**Computed minimum direct gaps of crystals that contain hydrogen**

The following table gives calculated minimum direct gaps for 12 crystals that contain hydrogen. The calculations used PBE as implemented in Elk 10.4.9. The geometries used here come from an earlier relaxation with PBEsol. The column for mean atomic mass reflects only the formula of each crystal, not any calculated property.

```
crystal	mean atomic mass (u)	minimum direct gap (eV)
NaHF2 (R-3m)	15.50	7.15
NaH (rock salt)	12.00	4.67
LiAlH4 (I4_1/a)	6.33	3.87
KH (rock salt)	20.05	3.45
LiH (rock salt)	3.97	2.99
RbH (rock salt)	43.24	2.90
CsNaH2 (R-3m)	39.48	2.47
SrLi2PbH6 (P4/mmm)	31.47	2.43
CsH (rock salt)	66.96	2.27
BaSrLi2H6 (P4/mmm)	24.49	2.09
AgHF2 (R-3m)	36.72	1.55
BaAlGeH (P3m1)	59.49	1.20
```

Of all entries, the largest minimum direct gap belongs to NaHF2 (7.15 eV) and the smallest minimum direct gap to BaAlGeH (1.20 eV). As the minimum direct gap increases, the mean atomic mass tends to decrease. One departure from the trend concerns RbH and BaSrLi2H6. The minimum direct gap is 2.90 eV for RbH and 2.09 eV for BaSrLi2H6, while the mean atomic mass is 43.24 u and 24.49 u respectively, so the mean atomic mass of RbH is higher. The tendency is also broken by NaHF2 and LiH, since the larger minimum direct gap belongs to NaHF2 (7.15 eV, against 2.99 eV for LiH) while NaHF2 has the higher mean atomic mass (15.50 u, against 3.97 u). Of the entries, 3 contain sodium. Their minimum direct gap averages 4.76 eV, against 2.53 eV for the others.

Whether all of these crystals can be prepared is not shown by such calculations, and several exist only in theory.